### Maximum shift of a host atom, outward shift of the neighbours and defect formation energy for point defects in crystals that contain yttrium: calculated values

Here we have 9 point defects in crystals that contain yttrium. Their maximum shift of a host atom, outward shift of the neighbours and defect formation energy were computed with MACE-MPA-0, using MACE 0.3.16.

```
crystal   crystal structure                                                                       defect  max. shift of a host atom (Å)  mean outward shift of neighbours (Å)  defect formation energy (eV)
Th3Y             Cu3Au type                                           Th-on-Y antisite, cell of 32 atoms                           0.01                                   0.0                        −0.019
Y2AlSi2                Immm  Y-on-Al antisite, +1.5% biaxial strain in the (001) plane, cell of 35 atoms                           0.10                                   0.1                         1.057
LiYAlSi2               Imm2                                                 Li vacancy, cell of 34 atoms                           0.07                                   0.0                         1.346
YPdBi          half-Heusler                                           Y-on-Bi antisite, cell of 24 atoms                           0.10                                  −0.1                         2.332
YAl2            cubic Laves                                                  Y vacancy, cell of 23 atoms                           0.16                                   0.0                         2.367
YRu3B2               P6/mmm                                           Ru-on-Y antisite, cell of 36 atoms                           0.18                                   0.0                         3.458
LaYTa2O8                 P2                             Y-on-Ta antisite (site 1 of 2), cell of 24 atoms                           0.34                                   0.2                         3.462
YPdSb          half-Heusler                                                 Sb vacancy, cell of 23 atoms                           0.08                                   0.1                         3.673
Y2BiO2               I4/mmm        Y vacancy, −0.75% biaxial strain in the (001) plane, cell of 24 atoms                           0.43                                   0.2                         6.129
```

There is a clear tendency in the table for a larger maximum shift of a host atom to come with a higher defect formation energy. Look at the Y vacancy in YAl2 and the Sb vacancy in YPdSb to see that the rule is not strict: the Y vacancy in YAl2 has a larger maximum shift of a host atom (0.16 Å against 0.08 Å), but a lower defect formation energy (2.367 eV against 3.673 eV). The largest maximum shift of a host atom in the table belongs to the Y vacancy in Y2BiO2 (0.43 Å), the smallest to the Th-on-Y antisite in Th3Y (0.01 Å).

We treat neutral defects only, with energies given for exchange of atoms with the pure elements.